This table gives computed longitudinal speed of sound, heat capacity at 300 K and shear modulus for 9 crystals that contain molybdenum. The calculations used r2SCAN as implemented in VASP.

```
crystal	structure	longitudinal speed of sound (km/s)	isobaric heat capacity at 300 K (J/(K·mol of atoms))	shear modulus (GPa)
MoP	WC type	7.631	21.46	147
WMo	Cmmm	5.755	23.87	142
Mo3PC2	R32	8.204	19.50	184
MoSi2	P6_222	8.351	21.27	164
NbMo	Cmmm	5.832	23.88	71
ZrMoSi	Pnma	6.843	22.59	107
MoP	NiAs type	7.741	22.13	158
Mo3P2C	R32	7.686	20.91	144
MoC	WC type	8.997	17.60	253
```

Crystals with a higher shear modulus tend to have a higher longitudinal speed of sound. The trend is not strict. The trend does not hold for MoP (WC type) and Mo3P2C. MoP (WC type) has a shear modulus of 147 GPa, which is higher than the 144 GPa of Mo3P2C. Its longitudinal speed of sound of 7.631 km/s is still lower than the 7.686 km/s of Mo3P2C. At 8.997 km/s, MoC shows the highest longitudinal speed of sound of the set. WMo shows the lowest, with 5.755 km/s. Averaged over the 3 crystals that contain carbon, the longitudinal speed of sound is 8.296 km/s. The other crystals give a mean of 7.026 km/s.